The band gap and isotopically pure lattice thermal conductivity at 300 K below are computed values. We got them with PBEsol in the unnamed code, for 9 crystals that contain phosphorus.

```
crystal,structure,band gap (eV),"lattice thermal conductivity at 300 K, single isotopes (W/(m K))"
CuP2,P2_1/c,0.7,4.10
In4Sb3P,P-43m,0.0,9.23
In2SbP,P-4m2,0.0,12.22
LuPO4,I4_1/amd,6.0,14.42
ScPO4,I4_1/amd,4.7,16.16
In4SbP3,P-43m,0.0,17.27
InP,P4_2/mnm,0.7,22.51
ZnSnP2,I-42d,0.8,44.94
InP,zinc blende,0.6,67.37
```

What about the band gap and the isotopically pure lattice thermal conductivity at 300 K? In this table I don't see a clear link between them. Keep in mind that PBEsol tends to give band gaps below the measured values.